Calculations with HSE06, carried out in the unnamed plane-wave code, gave the mean nearest-neighbour distance and density of 16 crystals of space group Cmmm that contain oxygen shown in the table. The mean atomic mass column was determined from the composition alone and did not depend on the calculations.

```json
[
  {"crystal": "Bi4TeSO4", "mean atomic mass (u)": 106, "mean nearest-neighbour distance (Å)": 2.5149, "density (g/cm³)": 9.3},
  {"crystal": "Sb4TeSO4", "mean atomic mass (u)": 71, "mean nearest-neighbour distance (Å)": 2.4384, "density (g/cm³)": 6.9},
  {"crystal": "Hf4C3O", "mean atomic mass (u)": 96, "mean nearest-neighbour distance (Å)": 2.2804, "density (g/cm³)": 12.9},
  {"crystal": "SrCd2O3", "mean atomic mass (u)": 60, "mean nearest-neighbour distance (Å)": 2.2247, "density (g/cm³)": 6.1},
  {"crystal": "Ti4C3O", "mean atomic mass (u)": 30, "mean nearest-neighbour distance (Å)": 2.1197, "density (g/cm³)": 5.1},
  {"crystal": "HfSnO4", "mean atomic mass (u)": 60, "mean nearest-neighbour distance (Å)": 2.0672, "density (g/cm³)": 8.1},
  {"crystal": "LaWO4", "mean atomic mass (u)": 64, "mean nearest-neighbour distance (Å)": 2.0181, "density (g/cm³)": 7.5},
  {"crystal": "SrCu2O3", "mean atomic mass (u)": 44, "mean nearest-neighbour distance (Å)": 2.0120, "density (g/cm³)": 5.5},
  {"crystal": "BaNi3O4", "mean atomic mass (u)": 47, "mean nearest-neighbour distance (Å)": 1.9840, "density (g/cm³)": 5.3},
  {"crystal": "SrCo2O3", "mean atomic mass (u)": 42, "mean nearest-neighbour distance (Å)": 1.9759, "density (g/cm³)": 5.4},
  {"crystal": "IrWO4", "mean atomic mass (u)": 73, "mean nearest-neighbour distance (Å)": 1.9570, "density (g/cm³)": 11.2},
  {"crystal": "VSnO4", "mean atomic mass (u)": 39, "mean nearest-neighbour distance (Å)": 1.9360, "density (g/cm³)": 6.0},
  {"crystal": "IrRuO4", "mean atomic mass (u)": 60, "mean nearest-neighbour distance (Å)": 1.9309, "density (g/cm³)": 9.6},
  {"crystal": "Ta2O5", "mean atomic mass (u)": 63, "mean nearest-neighbour distance (Å)": 1.9305, "density (g/cm³)": 7.6},
  {"crystal": "AlWO4", "mean atomic mass (u)": 46, "mean nearest-neighbour distance (Å)": 1.8951, "density (g/cm³)": 7.7},
  {"crystal": "BaSrO4", "mean atomic mass (u)": 48, "mean nearest-neighbour distance (Å)": 1.8611, "density (g/cm³)": 5.2}
]
```

Crystals with a higher density generally had a higher mean atomic mass, although the trend was not strict. An exception was HfSnO4, whose density of 8.1 g/cm³ exceeded the 6.9 g/cm³ of Sb4TeSO4, while its mean atomic mass of 60 u was lower than the 71 u of Sb4TeSO4. The volume per atom of Sb4TeSO4 is 17.2 Å³, against 12.3 Å³ for HfSnO4. This larger volume makes Sb4TeSO4 the less dense crystal even though its atoms are heavier. The density ranged from 5.1 g/cm³ for Ti4C3O to 12.9 g/cm³ for Hf4C3O.